# Change in volume per atom, substitution energy and maximum gap near the Fermi level of gold-doped crystals

Below are 8 gold-doped crystals with their change in volume per atom, substitution energy and maximum gap near the Fermi level, each calculated with PBEsol using Quantum ESPRESSO 7.5.

```
crystal     crystal structure                                                                defect  change in volume (%)  substitution energy (eV)  max. gap near the Fermi level (eV)
La2PbS4                 I-42d                                            Au-doped, cell of 28 atoms                  0.08                       2.6                               1.347
CdTe                    I-4m2  Au-doped, +0.75% biaxial strain in the (001) plane, cell of 32 atoms                 -0.88                       1.4                               0.374
ZnPdP4                     Pc                                            Au-doped, cell of 24 atoms                  1.78                       1.4                               0.546
CdS                       R3m  Au-doped, −0.75% biaxial strain in the (111) plane, cell of 32 atoms                 -0.51                       2.3                               0.615
BeF2                   P6_222                                            Au-doped, cell of 27 atoms                  0.67                       8.3                               2.773
Zn2Cd4Se5S               P3m1                                            Au-doped, cell of 36 atoms                  0.38                       2.1                               0.321
ScZnInO4                  R3m                                            Au-doped, cell of 28 atoms                  2.02                       4.3                               0.640
Rb2MgF4                I4/mmm                                            Au-doped, cell of 35 atoms                  4.74                       8.9                               2.768
```

The 3 crystals that contain cadmium have a mean substitution energy of 1.9 eV, the others one of 5.1 eV. Where the maximum gap near the Fermi level is larger, the substitution energy is mostly higher as well. Compare Au-doped ZnPdP4 and Au-doped Zn2Cd4Se5S: the maximum gap near the Fermi level is 0.546 eV against 0.321 eV, the substitution energy 1.4 eV against 2.1 eV, so Au-doped ZnPdP4 combines a larger maximum gap near the Fermi level with a substitution energy that is lower. The pure elements serve as the reservoir for exchanged atoms, and every defect is neutral.